The table below lists the band gap and effective electron mass of 10 crystals that contain selenium, as calculated with r2SCAN+D3(BJ) in VASP 6.6.1. Before the present calculations, PBE+D3(BJ) had been used to relax the crystal structures.

```
crystal	structure	band gap (eV)	electron mass (mₑ)
Bi2Se3	R-3m	0.40	0.131
Sn5Se7S3	Cm	0.87	0.316
Al4Te2SeS	P3	1.16	0.558
InBiTeSe2	R3m	0.64	0.205
Na4SrSe2F2	P4/mmm	1.70	0.472
Sn3Se5S	R3	0.74	0.290
TeSe5	C2	0.50	0.102
HgPbTeSe	P6_3mc	0.57	0.384
GaInSeS	Cm	1.41	0.239
In4TeSe2S	Cm	0.64	0.109
```

The table shows a tendency for effective electron mass and band gap to increase together, though not without exceptions. HgPbTeSe and GaInSeS form an exception: the larger effective electron mass belongs to HgPbTeSe (0.384 mₑ, compared with 0.239 mₑ), whereas its band gap (0.57 eV) is smaller than that of GaInSeS (1.41 eV). Of the crystals in the table, Al4Te2SeS has the largest effective electron mass, at 0.558 mₑ, and TeSe5 the smallest, at 0.102 mₑ. Taking separately the 3 crystals that contain indium, one obtains a mean effective electron mass of 0.184 mₑ. The other crystals give a mean of 0.322 mₑ.